# Distance to the site's neighbours and change in volume per atom of point defects in crystals that contain sulfur

The table below lists the distance to the site's neighbours and change in volume per atom of 16 point defects in crystals that contain sulfur, all calculated with SevenNet-l3i5+D3(BJ) in SevenNet 0.13.0.

| crystal | crystal structure | defect | mean distance to neighbours (Å) | change in volume (%) |
|---|---|---|---|---|
| ZnS | P6_3mc | 16.7% Hg | 2.51 | 5.1 |
| HgS | zinc blende | 12.5% Pb | 2.77 | 3.7 |
| TiS2 | I4_1/amd | Zr-doped, cell of 24 atoms | 2.53 | 2.4 |
| Zn2TeS | R3m | 12.5% Ga | 2.53 | 1.9 |
| Hf2TeSeS2 | Pm | Y-doped, cell of 24 atoms | 2.84 | 1.9 |
| ZrSnS4 | P-3m1 | Cl-doped, cell of 36 atoms | 2.76 | 1.4 |
| GeS2 | P4_2/nmc | V-doped, cell of 24 atoms | 2.21 | 1.2 |
| WSeS | P-6m2 | Br-doped, cell of 48 atoms | 2.58 | 0.2 |
| Ga3InS4 | P3m1 | 8.33% Ge | 2.40 | 0.1 |
| Hf2Se3S | P-3m1 | As-doped, cell of 36 atoms | 2.70 | 0.0 |
| SrCa4S5 | R-3m | Cl-doped, cell of 30 atoms | 2.94 | -0.1 |
| WMo3Se5S3 | P3m1 | 6.67% As | 2.54 | -0.2 |
| Ag3SbS3 | R3c | Pb-doped, cell of 28 atoms | 2.73 | -0.9 |
| SnSeS | P3m1 | 11.1% As | 2.71 | -1.4 |
| PtSnS4 | P2/m | In-doped, cell of 24 atoms | 2.60 | -1.4 |
| SnS2 | CdI2 type | Be-doped, cell of 27 atoms | 2.37 | -3.7 |

- The distance to the site's neighbours and the change in volume per atom show no clear relation in this table.
- The 4 crystals that contain tin have a mean change in volume per atom of -1.3 %, while the others average 1.3 %.
- No crystal here has a change in volume per atom above that of ZnS with 16.7% Hg, 5.1 %, and none falls below that of Be-doped SnS2, -3.7 %.